Calculated surface energy, minimum direct gap and mean nearest-neighbour distance of films with (100) faces

The table lists the surface energy, minimum direct gap and mean nearest-neighbour distance of 8 films with (100) faces, calculated with PBEsol in VASP.

| crystal | crystal structure | film | surface energy (J/m²) | minimum direct gap (eV) | mean nearest-neighbour distance (Å) |
|---|---|---|---|---|---|
| In2CuPS2(100) | I-4m2 | 8.0 Å | 0.555 | 0.38 | 2.38 |
| Ga2InP3(100) | I-4m2 | 7.9 Å | 0.775 | 1.44 | 2.37 |
| Ga2AsP(100) | Pmn2_1 | 7.9 Å | 0.759 | 1.08 | 2.36 |
| Ag2S(100) | Cmcm | 4.7 Å | 0.323 | 2.17 | 2.35 |
| Ga5SbP4(100) | I-4m2 | 3.9 Å | 0.611 | 0.94 | 2.31 |
| PbO2(100) | rutile | 7.5 Å | 0.832 | 0.68 | 2.14 |
| MgZnO2(100) | Pmmn | 6.0 Å | 1.867 | 0.95 | 1.96 |
| GeSnO4(100) | Pmn2_1 | 9.2 Å | 1.711 | 0.49 | 1.89 |

The surface energy and the minimum direct gap show no clear relation in this table. Averaged over the 3 crystals that contain oxygen, the minimum direct gap is 0.71 eV, against 1.20 eV for the rest.